Here we look at 7 films with (11-20) faces. The table shows their surface energy and mean nearest-neighbour distance. We calculated these values with PET-OMAD-S, using UPET.

\begin{tabular}{lrrrr}
\hline
crystal & crystal structure & film & surface energy (J/m²) & mean nearest-neighbour distance (Å) \\
\hline
BN(11-20) & wurtzite & 7.7 Å & 2.48 & 1.4946 \\
YScAlN3(11-20) & P3m1 & 4.8 Å & 2.49 & 2.0567 \\
B2SbAs(11-20) & R3m & 7.1 Å & 1.29 & 2.0795 \\
MgHg2Te2S(11-20) & P3m1 & 6.7 Å & 0.21 & 2.5964 \\
TaInSe2(11-20) & P-6m2 & 6.8 Å & 0.90 & 2.6126 \\
SrSi2(11-20) & CdI2 type & 5.9 Å & 0.69 & 2.6890 \\
Pb2TeSe(11-20) & R-3m & 8.8 Å & 0.32 & 2.9106 \\
\hline
\end{tabular}

Now compare the surface energy with the mean nearest-neighbour distance. Crystals with a higher surface energy mostly have a smaller mean nearest-neighbour distance. This is a tendency, not a strict rule. Here is one exception. The surface energy of SrSi2(11-20) is 0.69 J/m², and that of MgHg2Te2S(11-20) is 0.21 J/m². So SrSi2(11-20) has the higher surface energy. But the mean nearest-neighbour distance of SrSi2(11-20) is larger: 2.6890 Å, compared with 2.5964 Å for MgHg2Te2S(11-20). Which crystal has the largest mean nearest-neighbour distance? The answer is Pb2TeSe(11-20), with 2.9106 Å. The smallest mean nearest-neighbour distance is found for BN(11-20), with 1.4946 Å.